# Calculated maximum zone-centre phonon frequency without LO shift and volume per atom across crystals of two elements

The table below lists maximum zone-centre phonon frequency without LO shift and volume per atom for 10 crystals of two elements, all calculated with r2SCAN in GPAW.

```
crystal   structure  max. phonon at Γ, no LO shift (cm⁻¹)  volume per atom (Å³)
LiCd      CsCl type                                307.59                  17.8
OsAs2          Pnnm                                323.26                  17.0
LiAl3    Cu3Au type                                374.72                  16.0
ZnPd         P4/mmm                                204.56                  14.0
MnFe        WC type                                244.00                  10.2
AlPd      CsCl type                                238.29                  14.3
AlAs      rock salt                                172.95                  18.3
SrGa2        P6/mmm                                221.35                  25.9
NbRu      CsCl type                                123.89                  15.8
InAg3         P-3m1                                161.44                  18.9
```

For the maximum zone-centre phonon frequency without LO shift, the extremes are LiAl3 (374.72 cm⁻¹) and NbRu (123.89 cm⁻¹). There is no obvious pattern linking the volume per atom to the maximum zone-centre phonon frequency without LO shift in these results. LiAl3 and NbRu have nearly the same volume per atom (16.0 Å³ and 15.8 Å³), but clearly different maximum zone-centre phonon frequencies without LO shift: 374.72 cm⁻¹ against 123.89 cm⁻¹.